Using PBE+D3(BJ) in GPAW, the ionisation energy, energy above the bulk and mean nearest-neighbour distance were calculated for 9 sheets that contain chlorine, and these values make up the table below.

| crystal | form | ionisation energy (eV) | energy above the bulk (J/m²) | mean nearest-neighbour distance (Å) |
|---|---|---|---|---|
| TiRhCl6 | 2 layers | 5.448 | 0.2 | 2.3383 |
| CdCl2 | 4 layers | 7.933 | 0.2 | 2.6486 |
| CuTe2Cl | 3 layers | 5.022 | 0.5 | 2.4352 |
| CdHgCl4 | single layer | 7.688 | 0.2 | 2.6632 |
| Cd2I3Cl | 3 layers | 6.296 | 0.2 | 2.8721 |
| Li2ReCl6 | 2 layers | 6.461 | 0.2 | 2.4029 |
| CaCdCl4 | single layer | 8.052 | 0.2 | 2.6732 |
| ZrCl2 | single layer | 3.986 | 0.3 | 2.5944 |
| ZnCl2 | 3 layers | 7.674 | 0.2 | 2.2879 |

At 8.052 eV, the ionisation energy of CaCdCl4 is the highest in the table, whereas ZrCl2 has the lowest ionisation energy, with 3.986 eV. Crystals with a higher ionisation energy tend to have a lower energy above the bulk, although this is a general tendency and not a strict rule. One exception can be seen when comparing CuTe2Cl with ZrCl2. Although CuTe2Cl has the higher ionisation energy (5.022 eV against 3.986 eV), its energy above the bulk of 0.5 J/m² is higher than that of ZrCl2, which is 0.3 J/m². A mean ionisation energy of 7.492 eV is found for the 4 crystals that contain cadmium, against 5.718 eV for all the others.